# Data brief: distance to the site's neighbours and change in volume per atom of point defects in crystals that contain cobalt

Each row is one of 15 point defects in crystals that contain cobalt. The columns give distance to the site's neighbours and change in volume per atom. Every value was calculated with PBE, using VASP.

| crystal | crystal structure | defect | mean distance to neighbours (Å) | change in volume (%) |
|---|---|---|---|---|
| CoNi3Si4 | R3 | Ge-doped, cell of 32 atoms | 2.613 | 0.9 |
| CoGe | P2_13 | 12.5% Cu | 2.670 | 2.0 |
| Co3RhSi4 | R3 | As-doped, cell of 32 atoms | 2.640 | 1.0 |
| CoSi2 | fluorite | 12.5% Ge | 2.370 | 2.0 |
| Co3IrSi4 | R3 | 12.5% Ge | 2.647 | 1.5 |
| Co4NiSi10 | R-3m | Ge-doped, cell of 45 atoms | 2.369 | 0.5 |
| Sr2Co2O5 | P4/mmm | 25% Mn | 1.888 | 1.2 |
| YCo5 | P6/mmm | 10% Fe | 2.438 | 0.8 |
| Co2C | Pnnm | 25% N, +3.6% biaxial strain in the (001) plane | 1.899 | 0.1 |
| Al4CoCu2Ir | Cmm2 | Ni-doped, cell of 32 atoms | 2.762 | 0.4 |
| TiBeCo2 | Heusler | 25% W | 2.429 | 1.3 |
| CoAgO2 | P6_3/mmc | 8.33% Zn | 2.084 | 1.1 |
| Ta2Co | I4/mcm | 25% Fe, −1% biaxial strain in the (001) plane | 2.580 | 0.6 |
| CoTe2 | Pnnm | 25% Ni | 2.629 | 1.1 |
| Co4SiGe3 | R3 | 6.25% Zn, +1% biaxial strain in the (0001) plane | 2.679 | 1.2 |

No crystal here exceeds Ni-doped Al4CoCu2Ir in distance to the site's neighbours, at 2.762 Å. None falls below Sr2Co2O5 with 25% Mn, at 1.888 Å. Knowing the distance to the site's neighbours of a crystal here says little about its change in volume per atom. By distance to the site's neighbours, CoGe with 12.5% Cu and As-doped Co3RhSi4 are almost equal, at 2.670 Å and 2.640 Å. By change in volume per atom, they are not, at 2.0 % and 1.0 %.